The table lists the electronic permittivity and band gap of 6 crystals of space group P-43m, calculated at the PBE level with Quantum ESPRESSO. The crystal structures entering these calculations had been optimized with PBEsol. The mean atomic mass is fixed by the chemical formula and therefore does not depend on the calculations.

| crystal | electronic relative permittivity | mean atomic mass (u) | band gap (eV) |
|---|---|---|---|
| Al3BN4 | 4.8 | 18 | 3.37 |
| GaAl3N4 | 4.9 | 26 | 3.43 |
| Li3NbS4 | 3.1 | 30 | 2.83 |
| Al4As3P | 9.1 | 45 | 1.34 |
| NbCu3Se4 | 7.8 | 75 | 1.37 |
| NbCu3Te4 | 10.7 | 99 | 0.89 |

The highest electronic permittivity in the table, 10.7, belongs to NbCu3Te4, and the lowest, 3.1, to Li3NbS4. With some exceptions, the crystals with a higher electronic permittivity show a smaller band gap. A counterexample is given by GaAl3N4 and Li3NbS4. With an electronic permittivity of 4.9, GaAl3N4 exceeds Li3NbS4 (3.1) in this respect, but its band gap, 3.43 eV, is larger than the 2.83 eV found for Li3NbS4.